## Table of electron affinity, ionisation energy and band gap for single layers

For 9 single layers, the electron affinity, ionisation energy and band gap were calculated with PBE using PySCF, and the results are collected below. The structures had been relaxed with r2SCAN before these calculations.

<table>
<tr><th>crystal</th><th>electron affinity (eV)</th><th>ionisation energy (eV)</th><th>band gap (eV)</th></tr>
<tr><td>Al3Se2S</td><td>3.849</td><td>5.802</td><td>2.0</td></tr>
<tr><td>InCl3</td><td>4.279</td><td>8.167</td><td>3.9</td></tr>
<tr><td>Bi2Sb4Te9</td><td>4.436</td><td>5.116</td><td>0.7</td></tr>
<tr><td>Bi2Sb4Te6Se3</td><td>4.588</td><td>5.191</td><td>0.6</td></tr>
<tr><td>PtSnS4</td><td>4.733</td><td>6.080</td><td>1.3</td></tr>
<tr><td>Bi2Sb4Se9</td><td>4.962</td><td>5.503</td><td>0.5</td></tr>
<tr><td>HfPt2SnS8</td><td>5.185</td><td>6.269</td><td>1.1</td></tr>
<tr><td>HfPtS4</td><td>5.197</td><td>6.177</td><td>1.0</td></tr>
<tr><td>SnSe2</td><td>5.366</td><td>6.209</td><td>0.8</td></tr>
</table>

InCl3 has the largest band gap (3.9 eV) and Bi2Sb4Se9 the smallest band gap (0.5 eV). Crystals with a larger band gap tend to have a higher ionisation energy as well. Exceptions exist. One is Al3Se2S, whose band gap of 2.0 eV is larger than the 0.8 eV of SnSe2, while its ionisation energy of 5.802 eV is lower than the 6.209 eV of SnSe2. The comparison of Bi2Sb4Te9 with Bi2Sb4Se9 also runs against the tendency. Bi2Sb4Te9 has a larger band gap, 0.7 eV compared with 0.5 eV, while its ionisation energy, 5.116 eV, is lower than that of Bi2Sb4Se9, 5.503 eV. The mean band gap is 0.6 eV among the 3 crystals that contain antimony and 1.7 eV among the rest.